Calculated volume per atom and density of states near the Fermi level of crystals that contain palladium

We calculated volume per atom and density of states near the Fermi level for 17 crystals that contain palladium with PBE. SIESTA was used for all runs. The results are listed below.

| crystal | volume per atom (Å³) | DOS within 0.2 eV of the Fermi level (states/eV per atom) |
|---|---|---|
| YPd3Ge (P4mm) | 18.8 | 0.562 |
| LaPd2Sb2 (P4/nmm) | 23.7 | 0.419 |
| InAuPd (half-Heusler) | 21.6 | 0.436 |
| AuPd2Sn (Ama2) | 17.5 | 0.499 |
| PdPt3Si3Ge (Pm) | 15.8 | 0.253 |
| SrPd2Sb2 (P4/nmm) | 24.4 | 0.479 |
| LaCdCuPd (F-43m) | 21.3 | 0.548 |
| MnPdSb (half-Heusler) | 20.3 | 0.317 |
| Pd4Si3Ge (Pm) | 15.6 | 0.272 |
| Ti3Pd5 (P4/mmm) | 15.7 | 0.733 |
| PdF2 (P4_2/mnm) | 14.0 | 0.819 |
| LaPd2As2 (I4/mmm) | 20.2 | 0.335 |
| YPdC2 (Amm2) | 13.8 | 0.347 |
| CaPd2P2 (I4/mmm) | 17.1 | 0.367 |
| Li2GaPd (F-43m) | 14.4 | 0.370 |
| MgZn2Pd (Heusler) | 15.3 | 0.279 |
| NiPdTeSe (P3m1) | 19.3 | 0.613 |

PdF2 has the highest density of states near the Fermi level in the table, at 0.819 states/eV per atom. PdPt3Si3Ge has the lowest, at 0.253 states/eV per atom. For these crystals, the density of states near the Fermi level and the volume per atom appear unrelated. The calculations say nothing about whether each crystal can be made. Some of them exist only on paper.